Density of states near the Fermi level and maximum shift of a host atom for a set of point defects in crystals that contain tellurium

Below are the density of states near the Fermi level and maximum shift of a host atom of 20 point defects in crystals that contain tellurium. All values come from r2SCAN+D3(BJ) calculations run in the unnamed plane-wave code.

| crystal | crystal structure | defect | DOS within 0.4 eV of the Fermi level (states/eV per atom) | max. shift of a host atom (Å) |
|---|---|---|---|---|
| Zr2HfNbTe8 | C2/m | Te-on-Zr antisite, cell of 24 atoms | 0.38 | 0.107 |
| MoTe2 | P2_1/m | H interstitial, cell of 25 atoms | 0.32 | 0.116 |
| ReMo3TeS7 | P3m1 | S vacancy (site 5 of 7), cell of 35 atoms | 0.24 | 0.121 |
| Sb8Te3 | R-3m | Sb vacancy (site 2 of 4), cell of 32 atoms | 0.28 | 0.148 |
| ZrHfTe2Se2 | P3m1 | Te-on-Zr antisite, cell of 24 atoms | 0.08 | 0.162 |
| Zr3TiTe7Se | P3m1 | Ti-on-Te antisite (site 6 of 7), cell of 36 atoms | 0.57 | 0.165 |
| PtTeS | P-3m1 | S-on-Te antisite, cell of 24 atoms | 0.34 | 0.169 |
| Pt5Te2Se8 | P3m1 | Pt vacancy (site 1 of 5), cell of 44 atoms | 0.30 | 0.233 |
| Hf5Te3Se7 | P3m1 | Te vacancy (site 1 of 3), cell of 44 atoms | 0.29 | 0.293 |
| Hf2Te3S | C2/m | Hf-on-Te antisite (site 2 of 3), cell of 36 atoms | 0.32 | 0.351 |
| InSb3Te6 | R3m | Te vacancy (site 5 of 6), cell of 29 atoms | 0.23 | 0.360 |
| HfPtTe2Se2 | P3m1 | Hf vacancy, cell of 23 atoms | 0.30 | 0.370 |
| La4InTe3 | I4/mmm | In interstitial, cell of 33 atoms | 0.48 | 0.411 |
| ZrHfTe2S2 | P3m1 | Hf vacancy, cell of 23 atoms | 0.18 | 0.439 |
| HfTaTeSe3 | Pm | Se vacancy (site 5 of 6), cell of 23 atoms | 0.35 | 0.481 |
| PtTe2 | CdI2 type | H interstitial, cell of 28 atoms | 0.35 | 0.483 |
| Hf4TaTe4S6 | P-3m1 | Te interstitial, cell of 46 atoms | 0.39 | 0.627 |
| BiSb3Te6 | Cm | Sb vacancy (site 3 of 3), cell of 29 atoms | 0.20 | 0.759 |
| Hf2TeSeS2 | P3m1 | Te interstitial, cell of 25 atoms | 0.14 | 1.367 |
| Hf2TeSe2S | P3m1 | Hf interstitial, cell of 25 atoms | 0.29 | 2.719 |

The maximum shift of a host atom is largest for the Hf interstitial in Hf2TeSe2S (2.719 Å) and smallest for the Te-on-Zr antisite in Zr2HfNbTe8 (0.107 Å). We see no clear link between the maximum shift of a host atom and the density of states near the Fermi level for these crystals. The maximum shift of a host atom barely differs between the Te-on-Zr antisite in ZrHfTe2Se2 (0.162 Å) and the Ti-on-Te antisite in Zr3TiTe7Se (0.165 Å), yet the density of states near the Fermi level is 0.08 states/eV per atom for the first and 0.57 states/eV per atom for the second.